Here is a table of 12 crystals of three elements with their density and formation energy, all calculated with r2SCAN+rVV10 in the unnamed plane-wave code.

| crystal | density (g/cm³) | formation energy (eV/atom) |
|---|---|---|
| Hf3N2O3 (Cmcm) | 9.160 | −3.00 |
| HfZnO3 (R-3) | 8.488 | −2.87 |
| Nb2Cr3Mo (R-3m) | 8.342 | 0.15 |
| RuTeSe (Pmn2_1) | 8.290 | −0.45 |
| VSiGe (F222) | 6.267 | −0.26 |
| GeSn14C (F-43m) | 5.805 | 0.23 |
| SrGeO3 (R32) | 5.505 | −2.21 |
| In2FeF4 (I4/mmm) | 5.252 | −1.93 |
| W2S3O3 (Cmm2) | 4.902 | −1.17 |
| MgZnO2 (R3m) | 4.304 | −2.26 |
| BaCaSi4 (P-3m1) | 3.475 | −0.43 |
| Ti2CS2 (I4/mmm) | 3.222 | −0.96 |

In this table there is no clear relation between the density and the formation energy.